**Table of maximum shift of a host atom, defect formation energy, outward shift of the neighbours and maximum gap near the Fermi level for arsenic vacancies**

The maximum shift of a host atom, defect formation energy, outward shift of the neighbours and maximum gap near the Fermi level in this table belong to 9 arsenic vacancies and result from calculations with PBE in VASP.

| crystal | crystal structure | defect | max. shift of a host atom (Å) | defect formation energy (eV) | mean outward shift of neighbours (Å) | max. gap near the Fermi level (eV) |
|---|---|---|---|---|---|---|
| In2SbAs | P-4m2 | As vacancy, cell of 31 atoms | 0.622 | 2.15 | 0.052 | 0.23 |
| Ga2AsP | P-4m2 | As vacancy, +1% biaxial strain in the (001) plane, cell of 31 atoms | 0.324 | 3.26 | -0.248 | 0.26 |
| Al6As5P | Cm | As vacancy (site 1 of 5), cell of 23 atoms | 0.441 | 3.84 | -0.149 | 0.26 |
| Al2SbAs | P-4m2 | As vacancy, cell of 31 atoms | 0.291 | 3.92 | -0.240 | 0.34 |
| AlIn2As2P | Cm | As vacancy (next to 1 Al and 3 In), cell of 35 atoms | 0.492 | 2.61 | -0.186 | 0.49 |
| Ga4As3P | I-42m | As vacancy (site 2 of 2), cell of 31 atoms | 0.527 | 3.00 | -0.097 | 0.49 |
| Al7As3P4 | R3m | As vacancy (site 3 of 3), cell of 41 atoms | 0.387 | 3.75 | -0.287 | 0.56 |
| AlAs | wurtzite | As vacancy, cell of 35 atoms | 0.367 | 3.82 | -0.248 | 0.73 |
| Ga4AsP3 | P-43m | As vacancy, cell of 31 atoms | 0.224 | 3.27 | -0.224 | 0.84 |

In general, a larger maximum shift of a host atom goes with a larger outward shift of the neighbours in this table. The tendency breaks for the As vacancy in Al7As3P4 and the As vacancy in Ga4AsP3. With 0.387 Å against 0.224 Å, the maximum shift of a host atom of the As vacancy in Al7As3P4 is larger, yet its outward shift of the neighbours (-0.287 Å) is smaller than that of the As vacancy in Ga4AsP3 (-0.224 Å). The outward shift of the neighbours ranges from -0.287 Å for the As vacancy in Al7As3P4 up to 0.052 Å for the As vacancy in In2SbAs. The mean outward shift of the neighbours is -0.222 Å for the 5 crystals that contain aluminium and -0.129 Å for the rest.